### Table of distance to the site's neighbours and change in volume per atom for point defects in crystals that contain tungsten

The table below lists the distance to the site's neighbours and change in volume per atom of 11 point defects in crystals that contain tungsten, which I calculated with PBE+D3(BJ) in the unnamed plane-wave code.

```
crystal	crystal structure	defect	mean distance to neighbours (Å)	change in volume (%)
WS2	P6_3/mmc	25% Br, +2.4% biaxial strain in the (0001) plane	2.70	4.7
NbWTeS3	P3m1	Se-doped, cell of 24 atoms	2.55	2.1
W4Te3Se5	Cm	Sb-doped, cell of 24 atoms	2.73	0.3
NbW2MoS8	Pmm2	Br-doped, cell of 48 atoms	2.58	0.3
NbWS4	P-6m2	25% Cl, +3% biaxial strain in the (0001) plane	2.57	0.0
WMo3S8	Cm	Ta-doped, cell of 48 atoms	2.44	-0.2
WMoS4	P-6m2	25% Sb, +2.25% biaxial strain in the (0001) plane	2.53	-0.4
WMoS2O2	P-6m2	Sb-doped, −1% biaxial strain in the (0001) plane, cell of 24 atoms	2.24	-0.4
NbWMo2S8	Pm	P-doped, cell of 36 atoms	2.42	-0.9
WTeSe	P6_3mc	Cl-doped, cell of 24 atoms	2.50	-0.9
VWSeS3	P3m1	25% Cl	2.42	-0.9
```

In general, the change in volume per atom is larger where the distance to the site's neighbours is larger, though not in every case. For Cl-doped WTeSe and Sb-doped WMoS2O2, the trend is reversed: Cl-doped WTeSe has the larger distance to the site's neighbours of the two (2.50 Å and 2.24 Å), but the change in volume per atom of Cl-doped WTeSe (-0.9 %) is smaller than that of Sb-doped WMoS2O2 (-0.4 %).